# Results for crystals that contain lithium: minimum optical phonon frequency and Poisson's ratio

In the table below are the minimum optical phonon frequency and Poisson's ratio of 18 crystals that contain lithium. These values were not taken from elsewhere but calculated by us with PET-OMat-S+D3(BJ) in UPET.

```
crystal                    min. optical phonon at Γ (cm⁻¹)  Poisson's ratio
LiInBi8Te14 (P2/m)                                   20.06           0.3003
Li2HCl (R-3m)                                       225.78           0.2256
LiGeBS4 (I-4)                                       116.18           0.2856
LiInTe2 (R3m)                                        25.52           0.3347
Cs3LiGe4 (Pnma)                                      13.23           0.3088
K3LiCr2O8 (P-3m1)                                    42.86           0.3201
LiAgCl2 (R3m)                                        29.93           0.4290
Li2CdSnS4 (I-42m)                                    69.80           0.3305
LiZnN (half-Heusler)                                352.27           0.2071
LiAl5S8 (F-43m)                                     118.24           0.2785
NaLi5Bi2 (P3m1)                                      37.41           0.1906
LiTlC (half-Heusler)                                327.63           0.2185
Li2ZrSeO6 (R3)                                      165.21           0.2378
Li2WSnO6 (R3)                                       158.68           0.2421
CaLiH3 (cubic perovskite)                           313.21           0.0775
LiGaC (half-Heusler)                                447.53           0.1056
LiGeBSe4 (I-4)                                       71.44           0.3010
LiInC (half-Heusler)                                376.96           0.1958
```

The highest minimum optical phonon frequency in the table belongs to LiGaC (447.53 cm⁻¹), and the lowest to Cs3LiGe4 (13.23 cm⁻¹). The table suggests that a higher Poisson's ratio goes, more often than not, with a lower minimum optical phonon frequency.

Against this trend, Li2WSnO6 combines a higher Poisson's ratio than NaLi5Bi2 (0.2421 versus 0.1906) with a minimum optical phonon frequency that is higher (158.68 cm⁻¹ versus 37.41 cm⁻¹). Along LiGaC 447.53 cm⁻¹, LiInC 376.96 cm⁻¹, LiTlC 327.63 cm⁻¹, where only one element is replaced by the next one down its group, each step brings a drop in the minimum optical phonon frequency.